Table of substitution energy and distance to the site's neighbours for point defects in crystals that contain tantalum

The table below gives the substitution energy and distance to the site's neighbours for 17 point defects in crystals that contain tantalum, all of them calculated with PET-OMat-S in UPET 0.3.1.

```
crystal,crystal structure,defect,substitution energy (eV),mean distance to neighbours (Å)
TaNbRu6,P4/mmm,"Ag-doped, cell of 32 atoms",0.865,2.81
TaNbC2,R-3m,"Cr-doped, cell of 28 atoms",1.705,2.21
Ti2TaNbRu4,R-3m,"Zr-doped, cell of 32 atoms",-0.845,2.75
TaNbAl6,Cmmm,"Cd-doped, cell of 32 atoms",1.126,2.87
Ta3Nb,Fm-3m,"W-doped, cell of 32 atoms",-0.108,2.83
TaC,rock salt,"Re-doped, cell of 32 atoms",2.957,2.24
Ta4SeS,–,"Cl-doped, sheet, cell of 24 atoms",0.770,3.11
Ta4CN,P-3m1,"Mo-doped, cell of 24 atoms",0.727,2.16
TiTa3C4,P4/mmm,"V-doped, cell of 32 atoms",1.306,2.20
ScTaGe2Te2,P4mm,"Ga-doped, cell of 24 atoms",0.150,2.78
Ta2NbC2,R-3m,"Hf-doped, cell of 35 atoms",-0.175,2.22
Ta2AsP,Imm2,"Si-doped, cell of 36 atoms",1.416,2.59
Ta2AlC,P6_3/mmc,"Ge-doped, cell of 32 atoms",0.229,2.98
HfTa3C4,Pm-3m,"B-doped, cell of 32 atoms",-0.118,2.27
Ta3Au,Pm-3n,"Nb-doped, cell of 32 atoms",-0.069,3.04
Ti3TaSi4,Pmmm,"W-doped, cell of 32 atoms",0.692,2.77
Ta2O5,Cmmm,"Zr-doped, cell of 28 atoms",0.236,2.09
```

Knowing the distance to the site's neighbours of a crystal here gives no clear indication of its substitution energy. Averaged over the 7 crystals that contain carbon, the distance to the site's neighbours is 2.33 Å. For the other crystals the mean is 2.76 Å.